## Table of lattice parameter c and density of states near the Fermi level: crystals of space group P6_322

For 10 crystals of space group P6_322, lattice parameter c and density of states near the Fermi level were calculated with r2SCAN, using the unnamed plane-wave code. The table gives the results. Mean atomic masses come from the formulas, not from the calculations.

```
crystal  c (Å)  mean atomic mass (u)  DOS within 0.2 eV of the Fermi level (states/eV per atom)
V3N      4.551                 41.71                                                       1.10
Mo3N     4.749                 75.46                                                       0.64
Ni3C     4.278                 47.02                                                       0.61
Ni3N     4.240                 47.52                                                       0.53
W3N      4.733                141.38                                                       0.48
Ti3N     4.825                 39.40                                                       0.47
RuO3     4.340                 37.27                                                       0.40
Mg3N     5.119                 21.73                                                       0.39
Ni3P     4.112                 51.76                                                       0.39
ReO3     4.451                 58.55                                                       0.21
```

Here the mean atomic mass varies without a clear connection to the density of states near the Fermi level. V3N has the highest density of states near the Fermi level in the table, 1.10 states/eV per atom. ReO3 has the lowest, 0.21 states/eV per atom.